The formation energies shown for the following 14 crystals that contain tungsten were obtained by calculation, with PBEsol as the method and Quantum ESPRESSO as the code. The mean atomic mass comes from the formula of each crystal rather than from the calculations.

| crystal | structure | formation energy (eV/atom) | mean atomic mass (u) |
|---|---|---|---|
| Na2TiWO6 | P4/mmm | -2.42 | 37.37 |
| Ti3WO8 | P2/m | -2.82 | 37.95 |
| TiNbVWO8 | Pm | -2.54 | 41.96 |
| Sr4Fe3WO12 | P4/mmm | -2.32 | 44.69 |
| Ag2WO4 | spinel | -1.20 | 66.23 |
| WS3 | P-42_1m | -0.04 | 70.00 |
| TiWMoC2 | R3m | -0.28 | 70.34 |
| W3Mo5N8 | P3m1 | -0.56 | 71.46 |
| ZrW3N4 | Pm-3m | -0.44 | 87.35 |
| HfTa4W2C7 | R3m | -0.50 | 96.72 |
| Hf2W3N5 | R-3m | -0.75 | 97.85 |
| TaW7N8 | Fmm2 | -0.43 | 98.74 |
| Rh2W2C | R-3m | -0.07 | 117.10 |
| WMo | Imma | -0.01 | 139.90 |

The formation energy is highest for WMo and lowest for Ti3WO8, with values of -0.01 eV/atom and -2.82 eV/atom. Crystals with a higher formation energy tend to have a higher mean atomic mass as well.

Compare WS3 with Hf2W3N5: the formation energy is -0.04 eV/atom for WS3 and -0.75 eV/atom for Hf2W3N5, so WS3 has the higher formation energy. Its mean atomic mass, however, is lower, 70.00 u against 97.85 u. Of the crystals listed, 5 contain oxygen. Their mean formation energy is -2.26 eV/atom, compared with -0.34 eV/atom for the others.